## Results for elemental crystals: bulk modulus, volume per atom and shear modulus

Here I collect 12 elemental crystals together with their bulk modulus, volume per atom and shear modulus. All values come from my own PET-OMAD-S calculations in UPET 0.3.1.

```
crystal,structure,bulk modulus (GPa),volume per atom (Å³),shear modulus (GPa)
K,fcc,3,71.0,1
Na,bcc,8,36.2,2
Ba,hcp,7,58.3,4
Tl,bcc,34,28.5,6
Li,fcc,13,20.2,6
Bi,bcc,58,29.9,8
Sb,bcc,68,25.9,15
Ga,Cmce,57,19.1,26
Ge,I4_1/amd,77,18.3,36
Si,Ia-3,85,18.0,39
Be,bcc,116,7.8,49
W,Pm-3n,305,15.9,133
```

If we sort the table by shear modulus, K comes at one end with 1 GPa and W at the other with 133 GPa. Broadly, I see shear modulus and bulk modulus rising and falling together here, in the sense that a higher shear modulus tends to come with a higher bulk modulus. Compare Ba and Na. The shear modulus is 4 GPa for Ba and 2 GPa for Na, the bulk modulus 7 GPa and 8 GPa. Here the crystal with the higher shear modulus has the lower bulk modulus, contrary to the trend.